Crystals of space group Cmcm: calculated density and shear modulus

This table gives density and shear modulus for 7 crystals of space group Cmcm. The values are not measured. They were calculated with SevenNet-0+D3(BJ), using SevenNet.

```
crystal,density (g/cm³),shear modulus (GPa)
YScInN3,6.222,86.99
RbBF4,2.647,4.17
RbKNiO2,3.387,13.66
LaY2NbO7,5.741,73.16
MgHf2O5,7.215,59.16
Y3NbO7,5.396,74.83
MgZr2O5,4.350,53.83
```

The density and the shear modulus tend to rise together: a higher density usually goes with a higher shear modulus. The tendency does not hold for MgHf2O5 and Y3NbO7. For MgHf2O5, the density is 7.215 g/cm³ and the shear modulus is 59.16 GPa. For Y3NbO7, they are 5.396 g/cm³ and 74.83 GPa. So MgHf2O5 has the higher density but the lower shear modulus. Averaged over the 3 crystals that contain yttrium, the shear modulus is 78.33 GPa. Averaged over the rest, it is 32.70 GPa. Of all crystals in the table, YScInN3 has the highest shear modulus and RbBF4 the lowest.